Crystals of space group P4_2/mnm and their density and volume per atom

We tabulate the density and volume per atom for 9 crystals of space group P4_2/mnm. Every entry was calculated. The method is PET-OMAD-S, and the program is UPET.

\begin{tabular}{lrr}
\hline
crystal & density (g/cm³) & volume per atom (Å³) \\
\hline
Be & 1.9 & 7.9 \\
CaC2 & 2.1 & 16.9 \\
TiS2 & 3.3 & 18.9 \\
GaP & 3.9 & 21.2 \\
TiO2 & 4.3 & 10.3 \\
BaO & 4.8 & 26.8 \\
TiSe2 & 5.2 & 21.8 \\
ZnSb2O6 & 6.5 & 11.5 \\
Ta2Al & 12.9 & 16.7 \\
\hline
\end{tabular}

- Of all crystals here, Ta2Al has the highest density. Its value is 12.9 g/cm³. The lowest density is that of Be, at 1.9 g/cm³.
- The density and the volume per atom seem unrelated in this set.
- Density is the mean atomic mass divided by the volume per atom. With the mass in u and the volume in Å³, multiplying by 1.6605 gives g/cm³.